## Density, volume per atom and band gap for a set of crystals of space group P4/nmm

For 14 crystals of space group P4/nmm we tabulate the density, volume per atom and band gap. These are computed results, obtained with vdW-DF-cx using SIESTA. The mean atomic mass in the table is not a calculated result. It follows directly from the chemical formula.

| crystal | density (g/cm³) | volume per atom (Å³) | band gap (eV) | mean atomic mass (u) |
|---|---|---|---|---|
| SrCaF4 | 3.77 | 14.9 | 7.04 | 34 |
| SrCdF4 | 5.19 | 14.7 | 3.78 | 46 |
| LiLaSO | 4.62 | 17.4 | 3.16 | 48 |
| BaSrF4 | 4.64 | 17.9 | 6.70 | 50 |
| KLiTe | 3.23 | 29.8 | 2.57 | 58 |
| BaMgAsF | 4.60 | 23.1 | 1.73 | 64 |
| BaHBr | 4.95 | 24.4 | 3.34 | 73 |
| BaZnAsF | 5.87 | 21.0 | 0.38 | 74 |
| YIO | 5.53 | 23.2 | 3.35 | 77 |
| BaCdAsF | 6.23 | 22.9 | 1.02 | 86 |
| BiClO | 7.83 | 18.4 | 2.53 | 87 |
| RbCdSb | 5.25 | 33.7 | 0.00 | 107 |
| BaHgAsF | 8.00 | 22.4 | 0.00 | 108 |
| ZrAuPb2 | 12.56 | 23.2 | 0.00 | 176 |

- As a general trend, a crystal with a higher density tends to have a higher mean atomic mass too.
- One case running against this is SrCdF4, whose density (5.19 g/cm³) exceeds that of BaMgAsF (4.60 g/cm³) while its mean atomic mass (46 u) is lower than that of BaMgAsF (64 u).
- BaMgAsF has heavier atoms than SrCdF4 and is nonetheless the less dense of the two. This is explained fully by the volume per atom, 23.1 Å³ for BaMgAsF compared with 14.7 Å³ for SrCdF4, since density is mean atomic mass divided by that volume.
- Consider BaZnAsF 5.87 g/cm³, BaCdAsF 6.23 g/cm³, BaHgAsF 8.00 g/cm³. Here a single element moves down its group, and with each step the density becomes larger.
- Although SrCdF4 and RbCdSb are almost matched in density (5.19 g/cm³ versus 5.25 g/cm³), they are well apart in mean atomic mass (46 u versus 107 u).